### Volume per atom and net spin moment per atom of crystals that contain barium

The following table holds calculated values. It gives the volume per atom and net spin moment per atom for 14 crystals that contain barium. The calculations used PBE+U in VASP. The mean atomic mass is not a result of the calculations. It follows from the formula of each crystal.

```
crystal	structure	volume per atom (Å³)	mean atomic mass (u)	net moment per atom (μB)
BaGdAuSe3	Cmcm	27.6	121.4	1.167
RbBaCrO3	Cmce	19.3	53.8	0.500
Ba2MnSn2O7	P-42_1m	19.2	56.6	0.000
BaSr2V6O18	C222	15.8	33.6	0.000
Ba2NaFe3O6	Fmmm	15.6	46.8	0.000
BaTiFe2O6	R-3c	14.8	39.3	0.000
Ba2Mn7F18	P-1	14.6	37.1	0.185
Ba4VOs2O12	R-3m	13.9	61.7	0.047
Ba2VAuO6	I4/mmm	13.9	61.9	0.000
BaAlCoF7	C2/c	13.8	35.6	0.300
BaCrCuF7	C2	13.8	38.6	0.200
Ba2SrV6O15	C2	12.6	37.8	0.000
BaVN2O8	C2/m	12.2	28.7	0.083
Ba3Li2V4O13	I4/mmm	11.7	38.1	0.091
```

RbBaCrO3 has a volume per atom of 19.3 Å³, close to the 19.2 Å³ of Ba2MnSn2O7. Its net spin moment per atom of 0.500 μB is clearly apart from the 0.000 μB of Ba2MnSn2O7. The net spin moment per atom does not follow the volume per atom in any clear way here.